The table below lists band gap, formation energy and effective electron mass for 7 crystals of four elements, calculated with PBE in GPAW. Unlike the other columns, mean atomic mass follows from the formula alone.

| crystal | structure | band gap (eV) | mean atomic mass (u) | formation energy (eV/atom) | electron mass (mₑ) |
|---|---|---|---|---|---|
| YAl3B2N6 | P3m1 | 2.318 | 22.96 | −0.7963 | 1.571 |
| Mg4TeSe2S | Pm | 1.852 | 51.85 | −1.1836 | 0.213 |
| TaCu3Te2S2 | Cmm2 | 1.247 | 86.36 | −0.4531 | 0.996 |
| Al8GaInAs10 | Cm | 1.200 | 57.48 | −0.4396 | 0.090 |
| AlAuAsBr | R3m | 0.876 | 94.69 | −0.3524 | 0.156 |
| Ti3Pt3SiGe2 | C222 | 0.857 | 100.24 | −0.8771 | 0.581 |
| Zn3CdTe3S | Pmm2 | 0.518 | 90.43 | −0.4965 | 0.081 |

The table shows a tendency for mean atomic mass to be lower where band gap is larger. Compare TaCu3Te2S2 and Al8GaInAs10: TaCu3Te2S2 has the larger band gap (1.247 eV, 1.200 eV), yet its mean atomic mass of 86.36 u is higher than that of Al8GaInAs10, 57.48 u. Band gap is largest for YAl3B2N6 (2.318 eV) and smallest for Zn3CdTe3S (0.518 eV). The calculations do not establish that all listed crystals can be made. Some exist only on paper.